# Crystals of two elements compared by net spin moment per atom and maximum zone-centre phonon frequency without LO shift

For 6 crystals of two elements we tabulate the net spin moment per atom and maximum zone-centre phonon frequency without LO shift. These are computed results, obtained with LDA using VASP.

```
crystal     structure  net moment per atom (μB)  max. phonon at Γ, no LO shift (cm⁻¹)
GdAg        CsCl type                      3.55                                   113
CoRh        CsCl type                      1.11                                   232
Fe3Au      Cu3Au type                      1.82                                   274
CoRh             Pmmn                      0.83                                   289
Co2Si    antifluorite                      0.08                                   444
CrC         rock salt                      0.04                                   500
```

As a general trend, a crystal with a larger net spin moment per atom tends to have a lower maximum zone-centre phonon frequency without LO shift. One case running against this is Fe3Au, whose net spin moment per atom (1.82 μB) exceeds that of CoRh (CsCl type) (1.11 μB) while its maximum zone-centre phonon frequency without LO shift (274 cm⁻¹) is higher than that of CoRh (CsCl type) (232 cm⁻¹).